# Density of states near the Fermi level and Fermi velocity calculated for crystals of space group P4/mmm

For 7 crystals of space group P4/mmm, the density of states near the Fermi level and Fermi velocity were calculated with WC, using FLEUR. The results are given in the table below. Before these calculations, the structures were relaxed with PBE. The mean atomic mass in the table is not a result of the calculations. It follows directly from the formula.

```
crystal  DOS within 0.2 eV of the Fermi level (states/eV per atom)  mean Fermi velocity (×10⁵ m/s)  mean atomic mass (u)
TiRuSi2                                                      0.603                            4.41                 51.28
TiNiSi2                                                      0.492                            4.17                 40.68
GaTlBi2                                                      0.480                            6.97                173.02
ZrNiSi2                                                      0.466                            4.82                 51.52
HfNiSi2                                                      0.458                            5.10                 73.34
Al2NiRu                                                      0.352                            5.28                 53.43
Al2NiCu                                                      0.236                            8.82                 44.05
```

In most cases, a higher density of states near the Fermi level goes together with a lower Fermi velocity. Comparing GaTlBi2 with HfNiSi2 shows an exception. The density of states near the Fermi level of GaTlBi2 is higher (0.480 states/eV per atom against 0.458 states/eV per atom), while its Fermi velocity is higher (6.97 ×10⁵ m/s against 5.10 ×10⁵ m/s).